Calculated minimum direct gaps of crystals with the rock-salt structure

Calculations with HSE06@PBE in GPAW supplied the minimum direct gaps shown below for 20 crystals with the rock-salt structure. The crystal structures had previously been relaxed with r2SCAN. The column of mean atomic mass is fixed by the formula of each crystal and is not a computed result.

| crystal | mean atomic mass (u) | minimum direct gap (eV) |
|---|---|---|
| NaF | 21 | 8.74 |
| LiCl | 21 | 7.76 |
| AlN | 20 | 7.25 |
| KCl | 37 | 6.48 |
| LiBr | 43 | 6.16 |
| CaO | 28 | 6.03 |
| NaH | 12 | 5.83 |
| CsBr | 106 | 5.44 |
| NaBr | 51 | 5.30 |
| LiI | 67 | 5.24 |
| SrO | 52 | 5.11 |
| CaS | 36 | 4.48 |
| CaSe | 60 | 4.18 |
| SrS | 60 | 4.06 |
| LiH | 4 | 3.98 |
| AgBr | 94 | 3.60 |
| BaO | 77 | 3.51 |
| SrTe | 108 | 3.32 |
| TlCl | 120 | 3.11 |
| InCl | 75 | 1.97 |

No crystal in the table exceeds the minimum direct gap of NaF, which is 8.74 eV, and none falls below that of InCl, which is 1.97 eV. There is a general tendency for the mean atomic mass to be lower in crystals with a larger minimum direct gap. Compared with LiH, LiBr has the larger minimum direct gap (6.16 eV against 3.98 eV) and yet the higher mean atomic mass (43 u against 4 u). Another exception concerns CsBr and SrS. Of the two, CsBr has the larger minimum direct gap, 5.44 eV as opposed to 4.06 eV, whereas its mean atomic mass is higher: 106 u for CsBr and 60 u for SrS. Descending a group in one element gives the series LiCl 7.76 eV, LiBr 6.16 eV, LiI 5.24 eV, and the minimum direct gap falls at every step.